Electron affinity and minimum direct gap of films that contain nitrogen

The electron affinity and minimum direct gap shown below were not measured but calculated, with MS2 in VASP, for 8 films that contain nitrogen. For these calculations we started from crystal structures that had been relaxed with PBE.

```
crystal	crystal structure	film	electron affinity (eV)	minimum direct gap (eV)
InN(10-10)	wurtzite	12.4 Å	5.0	0.2
Al2B5N7(110)	–	9 Å, Al at the surface	2.5	0.4
Sc2AlN3(10-10)	P-3m1	13.4 Å	2.9	1.1
Si3N4(0001)	P6_3/m	4.4 Å	4.4	1.6
Ge2N2O(010)	Cmc2_1	11.7 Å	4.8	2.0
AlN(10-10)	wurtzite	10.9 Å	2.9	2.9
BN(110)	–	9 Å, B at the surface	4.1	3.1
Si2N2O(010)	Cmc2_1	11.1 Å	3.3	3.5
```

It is worth checking whether the electron affinity and the minimum direct gap are related, but in this table there is no clear connection between them. If we separate the crystals that contain aluminium from the others, we find a mean electron affinity of 2.8 eV for these 3 and 4.3 eV for the remaining ones. Reading down the column, we find that the electron affinity is largest for InN(10-10), at 5.0 eV, and smallest for Al2B5N7(110), at 2.5 eV.